Calculated minimum direct gap, electron affinity and ionisation energy for films with (110) faces

This section reports calculated minimum direct gap, electron affinity and ionisation energy for 11 films with (110) faces. All values come from PBE calculations carried out in Quantum ESPRESSO 7.5.

| crystal | crystal structure | film | minimum direct gap (eV) | electron affinity (eV) | ionisation energy (eV) |
|---|---|---|---|---|---|
| Mg2SO(110) | P4/mmm | 9.7 Å | 3.15 | 2.43 | 5.58 |
| Si(110) | Ia-3 | 11.8 Å, H-capped | 0.16 | 4.21 | 4.37 |
| Zr2Sn3O10(110) | – | 7 Å, Zr at the surface | 1.89 | 4.01 | 5.89 |
| Al2InN3(110) | Cmc2_1 | 4.9 Å | 0.93 | 4.04 | 4.97 |
| In3P2N(110) | – | 13 Å, N at the surface | 0.16 | 4.61 | 4.76 |
| TiSnSe4(110) | Imma | 8.0 Å | 0.25 | 5.54 | 5.79 |
| MgTe(110) | zinc blende | 6.9 Å | 2.35 | 3.37 | 5.67 |
| Na2ClF(110) | P4/mmm | 8.0 Å | 4.95 | 1.75 | 6.70 |
| BaCl2(110) | fluorite | 15.5 Å | 4.78 | 1.39 | 6.17 |
| Al3PN2(110) | Cmc2_1 | 15.1 Å | 2.65 | 3.30 | 5.67 |
| SnSiO4(110) | C222_1 | 15.8 Å | 2.70 | 5.70 | 8.24 |

The electron affinity and the minimum direct gap broadly move in opposite directions: entries whose electron affinity is larger mostly have a minimum direct gap that is smaller. An exception is SnSiO4(110) compared with Al2InN3(110): although the electron affinity of SnSiO4(110) is larger (5.70 eV against 4.04 eV), its minimum direct gap is larger (2.70 eV against 0.93 eV).